## Volume per atom and density of crystals of two elements

The data cover 10 crystals of two elements. For each one the table gives the volume per atom and density. We calculated them with MACE-MPA-0, using MACE.

| crystal | structure | volume per atom (Å³) | density (g/cm³) |
|---|---|---|---|
| AuPt3 | C2/c | 16.2 | 20.08 |
| CoW | WC type | 13.3 | 15.15 |
| Pt3Te4 | R-3m | 25.1 | 10.34 |
| Lu2O3 | R-3c | 13.6 | 9.73 |
| LuS | rock salt | 19.7 | 8.72 |
| TcN | Pm-3m | 11.1 | 8.39 |
| VSn2 | P6_222 | 19.9 | 8.01 |
| Zr2Fe | I4/mcm | 18.5 | 7.11 |
| Al2Mo | I4/mmm | 15.1 | 5.49 |
| CO2 | C2 | 9.7 | 2.52 |

Knowing the density of a crystal here does not help predict its volume per atom. The density follows from two numbers: the mean atomic mass and the volume per atom. Divide the mass in u by the volume in Å³. Then multiply by 1.6605 to get g/cm³. Among these crystals, the volume per atom of Pt3Te4 is largest, at 25.1 Å³. The volume per atom of CO2 is smallest, at 9.7 Å³.